We calculated the density of states near the Fermi level and change in volume per atom of 15 point defects in crystals that contain scandium with PBEsol in the unnamed code and list the results below.

```
crystal   crystal structure                      defect  DOS within 0.4 eV of the Fermi level (states/eV per atom)  change in volume (%)
Sc2C              CdI2 type                      25% Ge                                                      0.938                   9.8
ScAgSn                P-62m                    16.7% Pb                                                      0.558                   4.5
Sc7Cl10                C2/m   P-doped, cell of 34 atoms                                                      0.593                   2.4
ScS               rock salt  In-doped, cell of 54 atoms                                                      0.477                   1.6
Mg3Sc2Ru             P4/mmm  Ca-doped, cell of 54 atoms                                                      0.471                   1.3
Y2Sc2Si3              P-6m2   P-doped, cell of 28 atoms                                                      0.576                   1.0
Sc9Al3O2              P-3m1  Sn-doped, cell of 28 atoms                                                      0.857                   0.6
ScInPdPt              F-43m  Tl-doped, cell of 32 atoms                                                      0.486                   0.4
ScRu              CsCl type                    6.25% Zr                                                      0.813                   0.4
ThSc3As4              Pm-3m  La-doped, cell of 32 atoms                                                      0.265                   0.2
ScAgGe                P-62m  Al-doped, cell of 54 atoms                                                      0.275                   0.1
Y4ScAs5                I4/m  Hf-doped, cell of 40 atoms                                                      0.142                  -0.4
ScZr3Co8                R3m  Ti-doped, cell of 48 atoms                                                      1.256                  -0.5
ScAl              CsCl type   W-doped, cell of 32 atoms                                                      0.673                  -1.1
Sc7P3                P6_3mc   W-doped, cell of 40 atoms                                                      0.938                  -1.5
```

Knowing the density of states near the Fermi level of a crystal in this set says little about its change in volume per atom. The smallest change in volume per atom, -1.5 %, belongs to W-doped Sc7P3, and the largest, 9.8 %, to Sc2C with 25% Ge.